Calculations with TPSS in VASP give the band gaps of the 18 crystals that contain scandium listed in the table below. A word on the structures: they were relaxed with PBEsol before the calculations reported here. The mean atomic mass in the table is not a result of the calculations. It follows directly from the formula.

| crystal | mean atomic mass (u) | band gap (eV) |
|---|---|---|
| Sc2GeTe4 (Cccm) | 96 | 0.2 |
| Sc2GeTe2Se2 (Imm2) | 82 | 0.3 |
| ScAlN2 (P-4m2) | 25 | 2.1 |
| LaScTa2O8 (P2) | 56 | 4.1 |
| ScInO3 (R3c) | 42 | 3.0 |
| Sc2CdO4 (spinel) | 38 | 3.0 |
| Y2Sc3N5 (R-3m) | 38 | 0.0 |
| ScInN2 (R-3m) | 47 | 1.9 |
| Y2ScGaN4 (R-3m) | 44 | 0.6 |
| Sc3InN4 (R-3m) | 38 | 0.7 |
| ScInGeSe4 (I-4m2) | 78 | 0.0 |
| CaScAgN2 (R3m) | 44 | 0.0 |
| Sc2CO (R-3m) | 29 | 0.0 |
| ScB2 (P6/mmm) | 22 | 0.0 |
| ScAlAsP (Pmn2_1) | 44 | 0.0 |
| Sc2O3 (R-3c) | 28 | 4.4 |
| LiScS2 (P-6m2) | 29 | 1.1 |
| ScBSb2 (Amm2) | 75 | 0.0 |

Averaged over the 5 crystals that contain oxygen, the band gap comes to 2.9 eV, compared with 0.5 eV for the rest. Between the band gap and the mean atomic mass no clear relation can be seen in this table.